Crystals that contain bismuth: minimum direct gap, Debye temperature and elastic constant C33

Here are 9 crystals that contain bismuth with their minimum direct gap, Debye temperature and elastic constant C33, all calculated with PBEsol in VASP.

| crystal | minimum direct gap (eV) | elastic Debye temperature (K) | C33 (GPa) |
|---|---|---|---|
| Sr2CaBi2 (P-3m1) | 0.1 | 152 | 43.40 |
| TlBiTe2 (R-3m) | 0.2 | 163 | 43.48 |
| K4CdBi2 (R-3m) | 0.5 | 115 | 27.59 |
| SrMg2Bi2 (P-3m1) | 0.5 | 210 | 60.67 |
| LiBiO3 (R3c) | 0.9 | 432 | 173.49 |
| CuBiO2 (R-3m) | 1.2 | 210 | 201.62 |
| Bi2SeO2 (I4/mmm) | 1.4 | 241 | 126.58 |
| GaBiTeO6 (P312) | 2.3 | 425 | 177.42 |
| BiAsO4 (I4_1/a) | 3.0 | 356 | 183.37 |

LiBiO3 has the highest Debye temperature in the table, 432 K, and K4CdBi2 the lowest, 115 K. On the whole, the elastic constant C33 rises with the Debye temperature: where the Debye temperature is higher, the elastic constant C33 tends to be higher too. Compare LiBiO3 with CuBiO2. The Debye temperature is 432 K for LiBiO3 and 210 K for CuBiO2. The elastic constant C33 is 173.49 GPa and 201.62 GPa. So LiBiO3 has the higher Debye temperature and yet the lower elastic constant C33. Averaged over the crystals that contain oxygen, 5 in all, the Debye temperature is 333 K. For the rest it is 160 K.